Films that contain oxygen: computed minimum direct gap, electron affinity and ionisation energy

The table lists the minimum direct gap, electron affinity and ionisation energy of 7 films that contain oxygen, which we calculate with BLYP in VASP 6.6.1. The structures come from a prior relaxation with PBE.

| crystal | crystal structure | film | minimum direct gap (eV) | electron affinity (eV) | ionisation energy (eV) |
|---|---|---|---|---|---|
| HfGeO4(100) | Cmmm | 16.5 Å | 0.94 | 6.69 | 7.6 |
| In2Ge2O7(110) | C2/m | 15.9 Å | 1.63 | 5.80 | 7.3 |
| MgZnO2(11-20) | P3m1 | 9.9 Å | 2.14 | 3.49 | 5.6 |
| SiO2(100) | P4_12_12 | 12.7 Å | 2.35 | 4.45 | 6.8 |
| AgReO4(001) | I4_1/a | 14.5 Å | 2.43 | 4.95 | 7.3 |
| ZrO2(100) | Pca2_1 | 10.6 Å | 3.74 | 3.21 | 7.0 |
| CO2(001) | P4_12_12 | 9.9 Å | 5.74 | 3.53 | 9.1 |

Sorting by electron affinity, we find that the minimum direct gap mostly falls as the electron affinity rises. AgReO4(001) departs from this tendency. Its electron affinity is larger than that of MgZnO2(11-20) (4.95 eV against 3.49 eV), but its minimum direct gap is larger (2.43 eV against 2.14 eV). Close values of the electron affinity (3.49 eV for MgZnO2(11-20), 3.53 eV for CO2(001)) do not bring close values of the minimum direct gap, which are 2.14 eV and 5.74 eV.